The following 11 crystals of space group Cmmm were calculated with PET-OMat-S in UPET, and the table reports their formation energy and mean nearest-neighbour distance. The mean atomic mass column follows from the formula of each crystal and is included for reference.

| crystal | formation energy (eV/atom) | mean nearest-neighbour distance (Å) | mean atomic mass (u) |
|---|---|---|---|
| ZrTi2Si2Ge | −0.5072 | 2.625 | 53 |
| Co3NiSi8 | −0.4435 | 2.313 | 38 |
| Al6Co2Cu3Rh | −0.4738 | 2.529 | 48 |
| MgCd3Se4 | −0.6550 | 2.828 | 85 |
| MnFe2Co3 | −0.0646 | 2.461 | 57 |
| Mn3Co2Ni | −0.0643 | 2.479 | 57 |
| TaWSi4 | −0.3512 | 2.660 | 80 |
| FePt3 | −0.1615 | 2.749 | 160 |
| CdSn2Pb3Se6 | −0.4978 | 2.957 | 120 |
| Fe4Co5Pt | 0.0379 | 2.429 | 71 |
| VSi | −0.3090 | 2.485 | 40 |

The mean nearest-neighbour distances range from 2.313 Å for Co3NiSi8 to 2.957 Å for CdSn2Pb3Se6. There is a general tendency for the mean nearest-neighbour distance to increase along with the mean atomic mass, with some departures from it. The trend does not hold for Fe4Co5Pt and Al6Co2Cu3Rh. Although the mean atomic mass of Fe4Co5Pt is higher (71 u compared with 48 u), its mean nearest-neighbour distance of 2.429 Å is smaller than the 2.529 Å of Al6Co2Cu3Rh. Another exception concerns MnFe2Co3 and VSi. Although the mean atomic mass of MnFe2Co3 (57 u) is higher than that of VSi (40 u), the mean nearest-neighbour distance of MnFe2Co3 (2.461 Å) is smaller than that of VSi (2.485 Å). Whether all of these crystals can actually be made is not shown by such calculations, and some are known only on paper.